**Calculated maximum atomic spin moment and gap between filled and empty levels of point defects in crystals that contain oxygen**

The table lists the maximum atomic spin moment and gap between filled and empty levels of 11 point defects in crystals that contain oxygen, calculated with LDA+U in VASP 6.6.1. Before these calculations, the structures were relaxed with PBEsol.

```
crystal,crystal structure,defect,max. spin moment of an atom (μB),gap between filled and empty levels (eV)
Al2CoO4,spinel,"Mn-doped, cell of 28 atoms",4.5,2.489
Ba4Ta2O9,P6_3/m,"Mo-doped, cell of 30 atoms",0.8,1.493
LiNbO3,R3c,"Ti-doped, cell of 40 atoms",0.1,0.000
Li2CrO4,Cmcm,"Li interstitial, cell of 29 atoms",0.7,0.000
Ta2NbVO10,Pm,5% N,0.5,0.681
LuAlGa2O6,R3,"Zn-doped, cell of 40 atoms",0.1,0.000
TiSiO4,F-43m,"Ti vacancy, cell of 23 atoms",0.6,0.000
VBO4,I-4,"F-doped, cell of 24 atoms",0.9,1.316
WO3,P4/ncc,25% Ce,0.0,0.000
MnCuO2,P-1,"Li-doped, cell of 32 atoms",3.7,1.214
TiGeN2O,Cm,8.33% C,0.3,0.285
```

Where the maximum atomic spin moment is larger, the gap between filled and empty levels is mostly larger too. An exception is the Li interstitial in Li2CrO4: its maximum atomic spin moment is larger than that of TiGeN2O with 8.33% C (0.7 μB against 0.3 μB), yet its gap between filled and empty levels is smaller (0.000 eV against 0.285 eV).